Calculations with r2SCAN in VASP supplied the surface energy, mean nearest-neighbour distance and work function for the 8 films with (010) faces that contain tungsten listed here.

| crystal | crystal structure | film | surface energy (J/m²) | mean nearest-neighbour distance (Å) | work function (eV) |
|---|---|---|---|---|---|
| W5Mo(010) | Cmmm | 8.9 Å | 3.427 | 2.68 | 4.84 |
| NbW(010) | Cmmm | 9.1 Å | 2.791 | 2.73 | 4.68 |
| NbWMo(010) | Fmm2 | 11.3 Å | 2.956 | 2.72 | 4.60 |
| W3MoSi8(010) | Cmmm | 7.8 Å | 2.567 | 2.52 | 4.59 |
| WMo2(010) | Fmmm | 11.1 Å | 3.144 | 2.67 | 4.58 |
| W2MoSi4Ge2(010) | C2/m | 6.9 Å | 2.183 | 2.54 | 4.29 |
| TaWSi(010) | Ima2 | 6.0 Å | 3.245 | 2.50 | 4.05 |
| HfWO4(010) | Cmmm | 10.4 Å | 1.061 | 1.98 | 3.03 |

Of all the entries, NbW(010) shows the largest mean nearest-neighbour distance and HfWO4(010) the smallest: 2.73 Å against 1.98 Å. As a rule, though not without exceptions, the mean nearest-neighbour distance rises with the work function. The tendency does not hold everywhere. For W5Mo(010), the work function is 4.84 eV, above the 4.68 eV of NbW(010), but the mean nearest-neighbour distance of W5Mo(010), 2.68 Å, is smaller than that of NbW(010), 2.73 Å.